For 7 elemental crystals I give here the elastic constant C11, elastic constant C12 and mean nearest-neighbour distance. The values come from my own calculations with TPSS, run in VASP.

| crystal | C11 (GPa) | C12 (GPa) | mean nearest-neighbour distance (Å) |
|---|---|---|---|
| In (fcc) | 43.26 | 43.18 | 3.3298 |
| Bi (Pm-3m) | 132.41 | 8.73 | 3.2540 |
| Sb (Pm-3m) | 146.18 | 15.05 | 3.0942 |
| Ge (Pm-3m) | 202.15 | 29.87 | 2.6382 |
| Ta (bcc) | 290.11 | 168.31 | 2.8540 |
| W (bcc) | 541.30 | 211.46 | 2.7488 |
| Ir (fcc) | 616.44 | 244.65 | 2.7272 |

I see a general tendency for the elastic constant C11 to be lower in crystals whose mean nearest-neighbour distance is larger. Compare W and Ge. Although the mean nearest-neighbour distance of W (2.7488 Å) is larger than that of Ge (2.6382 Å), the elastic constant C11 of W (541.30 GPa) is higher than that of Ge (202.15 GPa). Of the crystals listed, In has the largest mean nearest-neighbour distance, 3.3298 Å, and Ge the smallest, 2.6382 Å.